Exercise: comparing formation energy, lattice parameter c and volume per atom across crystals of space group C222

We start from a table of 9 crystals of space group C222. For each one it gives the formation energy, lattice parameter c and volume per atom, as calculated with vdW-DF-cx in SIESTA.

| crystal | formation energy (eV/atom) | c (Å) | volume per atom (Å³) |
|---|---|---|---|
| Zr2HfTiO8 | −3.6100 | 5.5862 | 13.54 |
| CoCuSn8 | −0.0142 | 6.2981 | 23.31 |
| NiAgSn8 | −0.0537 | 6.5013 | 24.48 |
| CoAgSn8 | −0.0226 | 6.4464 | 24.25 |
| Ti2GeO6 | −2.6836 | 6.2107 | 18.65 |
| NiCuSn8 | −0.0485 | 6.3495 | 23.55 |
| TiGe2O6 | −2.1353 | 6.1139 | 17.64 |
| NiAuSn8 | −0.1017 | 6.4965 | 24.36 |
| CoNiSn8 | −0.0677 | 6.1532 | 22.64 |

Of the crystals in the table, NiAgSn8 has the largest lattice parameter c, 6.5013 Å, and Zr2HfTiO8 the smallest, 5.5862 Å. If we order the crystals by volume per atom, the lattice parameter c mostly increases along the list as well. Check CoNiSn8 and Ti2GeO6 for yourself. CoNiSn8 has the larger volume per atom (22.64 Å³, against 18.65 Å³ for Ti2GeO6), yet its lattice parameter c (6.1532 Å) is smaller than that of Ti2GeO6 (6.2107 Å).